This table lists the outward shift of the neighbours and defect formation energy of 10 strontium vacancies. All values were calculated with PBEsol in the unnamed code.

```
crystal,crystal structure,defect,mean outward shift of neighbours (Å),defect formation energy (eV)
SrGeO3,cubic perovskite,"Sr vacancy, cell of 39 atoms",0.083,8.8
Sr4SnO6,R-3c,"Sr vacancy (6-fold site), cell of 43 atoms",0.100,7.2
Sr3Ir2O7,Ccce,"Sr vacancy (8-fold site), cell of 47 atoms",0.093,5.9
Sr3Fe2CuO6,P4/mmm,"Sr vacancy (site 2 of 2), cell of 47 atoms",0.104,5.7
Sr2Fe2Se2OF2,I4/mmm,"Sr vacancy, cell of 35 atoms",0.234,4.9
Sr2AlMoO6,Fm-3m,"Sr vacancy, cell of 39 atoms",0.050,4.1
Sr4AlMoO8,Cmmm,"Sr vacancy (site 1 of 2), cell of 27 atoms",0.091,3.9
SrNi2Ge,P6_3/mmc,"Sr vacancy, cell of 31 atoms",-0.002,2.9
Sr2LiGe3,Pnnm,"Sr vacancy (11-fold site), cell of 47 atoms",-0.070,2.8
SrAg2,Imma,"Sr vacancy, cell of 23 atoms",-0.027,2.5
```

Compare the outward shift of the neighbours with the defect formation energy. On the whole, a larger outward shift of the neighbours comes with a higher defect formation energy. Take the Sr vacancy in Sr2Fe2Se2OF2 and the Sr vacancy in SrGeO3. The outward shift of the neighbours of the Sr vacancy in Sr2Fe2Se2OF2 is larger, 0.234 Å against 0.083 Å. But its defect formation energy is lower, 4.9 eV against 8.8 eV. The Sr vacancy in Sr2Fe2Se2OF2 has the largest outward shift of the neighbours in the table, at 0.234 Å. The Sr vacancy in Sr2LiGe3 has the smallest outward shift of the neighbours, at -0.070 Å. The mean outward shift of the neighbours is 0.108 Å for the 7 crystals that contain oxygen. It is -0.033 Å for all the others.